What follows are the calculated volume per atom and density of 6 crystals of space group P-3m1. The method was PBE, and the program was the unnamed code. Unlike the other columns, the mean atomic mass is not a calculated value. It is read off the formula.

```
crystal	volume per atom (Å³)	mean atomic mass (u)	density (g/cm³)
Ge2Sb2Te	30.82	103	5.564
Li2Si3	14.43	20	2.259
Sc3H2	14.36	27	3.166
Cd3Se2	26.91	99	6.111
Tl3I2	42.54	173	6.768
MoH6	11.45	15	2.114
```

The volume per atom spans a range from 11.45 Å³ for MoH6 to 42.54 Å³ for Tl3I2. Crystals with a higher mean atomic mass tend to have a larger volume per atom as well. Compare Sc3H2 with Li2Si3. The mean atomic mass is 27 u for Sc3H2 and 20 u for Li2Si3. The volume per atom is 14.36 Å³ for Sc3H2 and 14.43 Å³ for Li2Si3. So Sc3H2 has the higher mean atomic mass but the smaller volume per atom.